Calculations with revTPSS in VASP give the band gap and effective electron mass for the 6 crystals that contain selenium in the table below. The atomic positions and cell shapes come from an earlier relaxation with r2SCAN. The mean atomic mass is not a result of the calculations. It follows directly from the formula of each crystal.

| crystal | structure | mean atomic mass (u) | band gap (eV) | electron mass (mₑ) |
|---|---|---|---|---|
| Mg5Se2S3 | I-4m2 | 38 | 3.150 | 0.24 |
| Mg4As2Se | P-6m2 | 47 | 0.775 | 0.14 |
| MgCu2SiSe4 | Pmn2_1 | 62 | 1.092 | 0.15 |
| Mg4Hg2Te4SeS | C2 | 93 | 1.143 | 0.14 |
| WSe3 | P4/ncc | 105 | 0.574 | 0.39 |
| CdPbSe2 | R-3m | 119 | 0.570 | 0.20 |

The band gap ranges from 0.570 eV for CdPbSe2 up to 3.150 eV for Mg5Se2S3. Crystals with a larger band gap mostly have a lower mean atomic mass. Mg4Hg2Te4SeS and Mg4As2Se go against this. Although Mg4Hg2Te4SeS has the larger band gap of the two (1.143 eV and 0.775 eV), its mean atomic mass of 93 u is higher than the 47 u of Mg4As2Se.